Calculated Fermi velocity and mean nearest-neighbour distance for a set of crystals that contain chromium

For 13 crystals that contain chromium, the Fermi velocity and mean nearest-neighbour distance given below were computed with VASP 6.6.1 at the PBE level. The mean atomic mass is not a computed quantity but follows directly from the chemical formula.

```json
[
  {"crystal": "Cr2SiP", "structure": "P-6m2", "mean Fermi velocity (×10⁵ m/s)": 2.686, "mean nearest-neighbour distance (Å)": 2.324, "mean atomic mass (u)": 40.76},
  {"crystal": "CrCoB2", "structure": "Amm2", "mean Fermi velocity (×10⁵ m/s)": 2.102, "mean nearest-neighbour distance (Å)": 1.973, "mean atomic mass (u)": 33.14},
  {"crystal": "TaCrP2", "structure": "P3m1", "mean Fermi velocity (×10⁵ m/s)": 1.747, "mean nearest-neighbour distance (Å)": 2.316, "mean atomic mass (u)": 73.72},
  {"crystal": "Cr2HF", "structure": "P-4m2", "mean Fermi velocity (×10⁵ m/s)": 1.512, "mean nearest-neighbour distance (Å)": 1.842, "mean atomic mass (u)": 31.00},
  {"crystal": "CrTe", "structure": "rock salt", "mean Fermi velocity (×10⁵ m/s)": 6.819, "mean nearest-neighbour distance (Å)": 2.861, "mean atomic mass (u)": 89.80},
  {"crystal": "HfCrCN", "structure": "P3m1", "mean Fermi velocity (×10⁵ m/s)": 3.019, "mean nearest-neighbour distance (Å)": 2.130, "mean atomic mass (u)": 64.13},
  {"crystal": "Cr2BiSb", "structure": "P-6m2", "mean Fermi velocity (×10⁵ m/s)": 4.168, "mean nearest-neighbour distance (Å)": 2.788, "mean atomic mass (u)": 108.68},
  {"crystal": "CrP", "structure": "WC type", "mean Fermi velocity (×10⁵ m/s)": 3.683, "mean nearest-neighbour distance (Å)": 2.323, "mean atomic mass (u)": 41.48},
  {"crystal": "CrMo2", "structure": "I4/mmm", "mean Fermi velocity (×10⁵ m/s)": 5.644, "mean nearest-neighbour distance (Å)": 2.637, "mean atomic mass (u)": 81.30},
  {"crystal": "Mn2CrCo", "structure": "Pmm2", "mean Fermi velocity (×10⁵ m/s)": 2.636, "mean nearest-neighbour distance (Å)": 2.462, "mean atomic mass (u)": 55.20},
  {"crystal": "NbCrC2", "structure": "P-6m2", "mean Fermi velocity (×10⁵ m/s)": 2.963, "mean nearest-neighbour distance (Å)": 2.119, "mean atomic mass (u)": 42.23},
  {"crystal": "TiCrC2", "structure": "R-3m", "mean Fermi velocity (×10⁵ m/s)": 2.718, "mean nearest-neighbour distance (Å)": 2.079, "mean atomic mass (u)": 30.97},
  {"crystal": "MnCrBi2", "structure": "P-3m1", "mean Fermi velocity (×10⁵ m/s)": 5.146, "mean nearest-neighbour distance (Å)": 2.873, "mean atomic mass (u)": 131.22}
]
```

Crystals with a larger mean nearest-neighbour distance tend to have a higher mean atomic mass. One departure from the trend concerns Cr2SiP and HfCrCN: the mean nearest-neighbour distance of Cr2SiP is larger (2.324 Å versus 2.130 Å), yet its mean atomic mass (40.76 u) is lower than that of HfCrCN (64.13 u). Similarly, Mn2CrCo and TaCrP2 depart from the trend: although the mean nearest-neighbour distance of Mn2CrCo is larger (2.462 Å compared with 2.316 Å), its mean atomic mass is lower (55.20 u versus 73.72 u). Among the crystals considered, MnCrBi2 has the largest mean nearest-neighbour distance (2.873 Å), while Cr2HF has the smallest (1.842 Å).